## Crystals with the spinel structure: elastic constant C44 and lattice parameter a

We calculated the elastic constant C44 and lattice parameter a of 6 crystals with the spinel structure with rigid-ion Morse, using LAMMPS. The results are collected in the table.

```
crystal  C44 (GPa)   a (Å)
Mg2ZrO4         85  8.8171
Mg2SnO4         91  8.6602
Mn2SiO4         80  8.3932
Mg2SiO4        107  8.1534
Al2NiO4        124  8.0644
ZnAl2O4        128  8.0521
```

Of the crystals in the table, Mg2ZrO4 had the largest lattice parameter a (8.8171 Å) and ZnAl2O4 the smallest lattice parameter a (8.0521 Å). Crystals with a higher elastic constant C44 mostly had a smaller lattice parameter a, though not in every case. An exception to this was found in Mg2ZrO4 compared with Mn2SiO4: 85 GPa against 80 GPa for the elastic constant C44, which is higher for Mg2ZrO4, but 8.8171 Å against 8.3932 Å for the lattice parameter a, which is larger for Mg2ZrO4.